Survey of films that contain silicon: mean nearest-neighbour distance and surface energy

Below are 12 films that contain silicon with their mean nearest-neighbour distance and surface energy. Every value comes from a SevenNet-l3i5 calculation in SevenNet.

| crystal | crystal structure | film | mean nearest-neighbour distance (Å) | surface energy (J/m²) |
|---|---|---|---|---|
| TaWSi3Ge(010) | Amm2 | 4.6 Å | 2.59 | 1.15 |
| WSi2(110) | I4/mmm | 4.5 Å | 2.62 | 1.35 |
| CoNi2Si6(11-20) | P-3m1 | 5.7 Å | 2.31 | 1.37 |
| Ru2SiGe(100) | P2_1 | 9.6 Å | 2.45 | 1.51 |
| Ti2Si3Ge(100) | C2 | 6.4 Å | 2.56 | 1.54 |
| TiSi2(001) | Fddd | 6.4 Å | 2.56 | 1.64 |
| CrSi2(110) | I4/mmm | 10.8 Å | 2.45 | 1.64 |
| TiSiC2(11-20) | R3m | 7.9 Å | 1.90 | 1.66 |
| NiPtSi2(010) | Pmc2_1 | 17.6 Å | 2.32 | 1.83 |
| TiNiSi(110) | half-Heusler | 5.9 Å | 2.35 | 1.93 |
| TiSiN2(11-20) | R-3m | 6.9 Å | 1.93 | 2.17 |
| CoNiSi2(010) | Pmc2_1 | 23.0 Å | 2.27 | 2.66 |

In general, the mean nearest-neighbour distance is smaller where the surface energy is higher, though not in every case. TiSi2(001) and CoNi2Si6(11-20) go against the tendency. With 1.64 J/m² against 1.37 J/m², the surface energy of TiSi2(001) is higher, while its mean nearest-neighbour distance, 2.56 Å, is larger than that of CoNi2Si6(11-20), 2.31 Å. For CrSi2(110) and TiSiC2(11-20), the surface energies almost match at 1.64 J/m² and 1.66 J/m², yet the mean nearest-neighbour distances are clearly apart, 2.45 Å against 1.90 Å.